Table of Poisson's ratio, longitudinal speed of sound, bulk modulus and Young's modulus, crystals that contain silicon

Below, 13 crystals that contain silicon with their Poisson's ratio, longitudinal speed of sound, bulk modulus and Young's modulus, each value calculated at the PBEsol level in the unnamed plane-wave code. Caveat: the calculations say nothing about synthesis. Some of these crystals exist only on paper.

| crystal | Poisson's ratio | longitudinal speed of sound (km/s) | bulk modulus (GPa) | Young's modulus (GPa) |
|---|---|---|---|---|
| SiC4 (R-3m) | 0.15 | 14.042 | 300.84 | 626 |
| SiO2 (Pbcn) | 0.21 | 11.827 | 309.44 | 535 |
| WSi3C4 (P3m1) | 0.24 | 8.427 | 230.29 | 364 |
| MnCoOsSi (F-43m) | 0.33 | 5.985 | 272.28 | 284 |
| Ti2V2Si4As3P (I4mm) | 0.20 | 7.540 | 152.90 | 280 |
| TiVSi2Ge2 (F222) | 0.20 | 7.184 | 152.62 | 278 |
| Mg3CdSiSnO8 (R3m) | 0.32 | 6.936 | 153.34 | 166 |
| SiGe (Imm2) | 0.22 | 6.310 | 81.21 | 137 |
| NiRuSi4 (P4/mmm) | 0.37 | 6.584 | 169.78 | 135 |
| Si3Sn (R3m) | 0.25 | 6.035 | 73.68 | 109 |
| Si3Sn (P3m1) | 0.26 | 5.950 | 73.49 | 104 |
| Si3Sn (Fmm2) | 0.28 | 5.820 | 69.25 | 91 |
| Mg2Zn2SiGeS8 (C2/m) | 0.35 | 5.748 | 77.29 | 68 |

Of all entries, SiC4 has the highest Young's modulus, at 626 GPa. Mg2Zn2SiGeS8 has the lowest, at 68 GPa. There is a positive tendency between Young's modulus and bulk modulus. Where the Young's modulus is higher, the bulk modulus is mostly higher too. The tendency breaks for TiVSi2Ge2 and NiRuSi4. Although the Young's modulus of TiVSi2Ge2 (278 GPa) is higher than that of NiRuSi4 (135 GPa), the bulk modulus of TiVSi2Ge2 (152.62 GPa) is lower than that of NiRuSi4 (169.78 GPa). A further exception is Si3Sn (P3m1) against Mg2Zn2SiGeS8. Si3Sn (P3m1) has 104 GPa for Young's modulus and Mg2Zn2SiGeS8 has 68 GPa, so Si3Sn (P3m1) has the higher Young's modulus, while the bulk modulus of Si3Sn (P3m1) (73.49 GPa) is lower than that of Mg2Zn2SiGeS8 (77.29 GPa). For the 4 entries that contain tin, the average Young's modulus comes to 118 GPa, and for the remainder to 301 GPa. The Young's modulus of MnCoOsSi (284 GPa) is close to that of Ti2V2Si4As3P (280 GPa). Their bulk modulus values, 272.28 GPa and 152.90 GPa, are not.